For 11 crystals of space group C2/m, the table gives the mean nearest-neighbour distance and density, all calculated in CP2K 2026.2 at the PBE level.

```
crystal     mean nearest-neighbour distance (Å)  density (g/cm³)
TaMo3N2                                   2.123           11.034
LaLuCu2O4                                 1.963            6.247
CuAu2Sn3                                  2.749            9.954
Na2AlCoO4                                 2.041            4.172
Ti2V2WMo                                  2.699            8.234
LaMg2TaO6                                 2.024            5.606
Ge2SnSe3                                  2.848            5.621
Mo6C5                                     2.094            8.371
ZrTiNb2N4                                 2.176            7.200
CoNiRu2Si8                                2.331            5.362
Zr4HfN5                                   2.268            8.396
```

The highest density in the table belongs to TaMo3N2, at 11.034 g/cm³, and the lowest density belongs to Na2AlCoO4, at 4.172 g/cm³. The mean nearest-neighbour distance doesn't follow the density in any obvious pattern across this table.